**Calculated density of states near the Fermi level and work function of films with (111) faces**

The values in this table come from MS2 calculations in GPAW 26.7.0 and cover the density of states near the Fermi level and work function of 10 films with (111) faces. The crystal structures come from a prior relaxation with PBEsol.

| crystal | crystal structure | film | DOS within 0.2 eV of the Fermi level (states/eV per atom) | work function (eV) |
|---|---|---|---|---|
| TiZn3(111) | Cu3Au type | 11.1 Å | 0.74 | 3.91 |
| Sc3Zr3Al2(111) | – | 10 Å, Zr at the surface | 1.24 | 4.08 |
| Pd(111) | – | 11 Å, Pd at the surface | 2.00 | 5.23 |
| TaCo3(111) | Cu3Au type | 4.1 Å | 1.38 | 4.94 |
| Ru(111) | fcc | 13.0 Å | 1.23 | 5.03 |
| Au2Pd3(111) | – | 11 Å, Au at the surface | 1.11 | 5.29 |
| Fe2Au(111) | – | 7 Å, Fe at the surface | 1.56 | 4.49 |
| Au(111) | – | 7 Å, Au at the surface | 0.31 | 5.22 |
| Cu(111) | – | 8 Å, Cu at the surface | 0.33 | 4.90 |
| Cu3Au(111) | Cu3Au type | 8.6 Å | 0.29 | 5.00 |

Of all entries, Pd(111) reaches the highest density of states near the Fermi level (2.00 states/eV per atom), while Cu3Au(111) shows the lowest (0.29 states/eV per atom). We find no clear link between the density of states near the Fermi level and the work function in this set. The density of states near the Fermi level hardly separates Sc3Zr3Al2(111) (1.24 states/eV per atom) from Ru(111) (1.23 states/eV per atom), while the work function does: 4.08 eV against 5.03 eV.